A table of crystals of space group Immm that contain nitrogen with their lattice parameter b, density and lattice parameter a

This table holds calculated lattice parameter b, density and lattice parameter a for 7 crystals of space group Immm that contain nitrogen. The method was AM05, run in SIESTA 5.4.2.

```
crystal      b (Å)  density (g/cm³)   a (Å)
ZrTi2Ta2N5  4.3604            9.944  3.0739
Ti2NbN3     4.2748            6.551  3.0092
Ti2TaN3     4.2691            9.067  3.0140
ZrTi4N5     4.2991            5.932  3.0260
ZrTi2V2N5   4.2697            6.233  3.0011
Ti2MoN3     4.2329            6.813  2.9619
Ti2WN3      4.2334            9.355  2.9686
```

Here lattice parameter b and lattice parameter a mostly rise together. A larger lattice parameter b usually comes with a larger lattice parameter a. Compare Ti2NbN3 and Ti2TaN3. Ti2NbN3 has the larger lattice parameter b, 4.2748 Å against 4.2691 Å. But its lattice parameter a, 3.0092 Å, is smaller than the 3.0140 Å of Ti2TaN3. The lattice parameter b ranges from 4.2329 Å for Ti2MoN3 to 4.3604 Å for ZrTi2Ta2N5.